## Shear modulus and density for a set of crystals of space group C222

I calculated the shear modulus and density of 14 crystals of space group C222 with PET-OMAD-S, using UPET, and collected the results in the table below.

```
crystal	shear modulus (GPa)	density (g/cm³)
V2WGe6	108	9.216
AlIn4BBi4P2	19	6.597
ZrHf2MoSi8	102	6.997
Sr3CaSi8	39	3.394
ZrTa2MoSi8	113	7.393
ZrTi2TaSi4Ge4	98	6.945
Ta2NbSi6	124	8.020
Nb8CN5	137	8.300
ZnCd3P8	28	4.330
Ti2NbVSi8	115	4.718
Ta2WSi6	129	9.435
HfMo2Si6	119	7.091
HfW2Si6	124	9.388
AlGa2In3As6	29	5.227
```

Most crystals with a higher shear modulus also come out with a higher density. Against this tendency, the density of Sr3CaSi8 (3.394 g/cm³) is lower than that of AlIn4BBi4P2 (6.597 g/cm³), although Sr3CaSi8 has a higher shear modulus (39 GPa against 19 GPa).

Ti2NbVSi8 and ZrHf2MoSi8 also go against the tendency. Ti2NbVSi8 has the higher shear modulus (115 GPa against 102 GPa), yet its density of 4.718 g/cm³ is lower than that of ZrHf2MoSi8, which is 6.997 g/cm³. Although ZrTa2MoSi8 (113 GPa) and Ti2NbVSi8 (115 GPa) are close in shear modulus, their density differs clearly, with 7.393 g/cm³ for ZrTa2MoSi8 against 4.718 g/cm³ for Ti2NbVSi8.